### Numerical results for crystals of space group Pm-3m: bulk modulus, elastic constant C44 and mean nearest-neighbour distance

Listed below are 11 crystals of space group Pm-3m with their bulk modulus, elastic constant C44 and mean nearest-neighbour distance, calculated in SIESTA 5.4.2 at the WC level.

| crystal | bulk modulus (GPa) | C44 (GPa) | mean nearest-neighbour distance (Å) |
|---|---|---|---|
| Ti3NbN4 | 303.39 | 156.39 | 2.14 |
| Sc3TiN4 | 232.48 | 182.21 | 2.20 |
| YIn3N4 | 164.06 | 112.52 | 2.37 |
| As | 86.16 | 25.26 | 2.73 |
| Ge | 72.84 | 9.32 | 2.70 |
| LaSc3B | 66.43 | 25.24 | 2.60 |
| Ca3AsN | 65.17 | 51.63 | 2.55 |
| Ca3SbN | 63.77 | 54.73 | 2.60 |
| Sn | 55.42 | 3.13 | 3.05 |
| Sr3SnO | 51.46 | 42.66 | 2.76 |
| Na3SI | 20.50 | 8.71 | 2.86 |

The bulk modulus is highest for Ti3NbN4, at 303.39 GPa, and lowest for Na3SI, at 20.50 GPa. Crystals with a larger mean nearest-neighbour distance tend to have a lower bulk modulus. The tendency does not hold for As compared with Ca3AsN. Although the mean nearest-neighbour distance of As is larger, at 2.73 Å against 2.55 Å, its bulk modulus of 86.16 GPa is higher than the 65.17 GPa of Ca3AsN. For the 5 crystals that contain nitrogen, the mean bulk modulus is 165.77 GPa. The remaining entries average 58.80 GPa.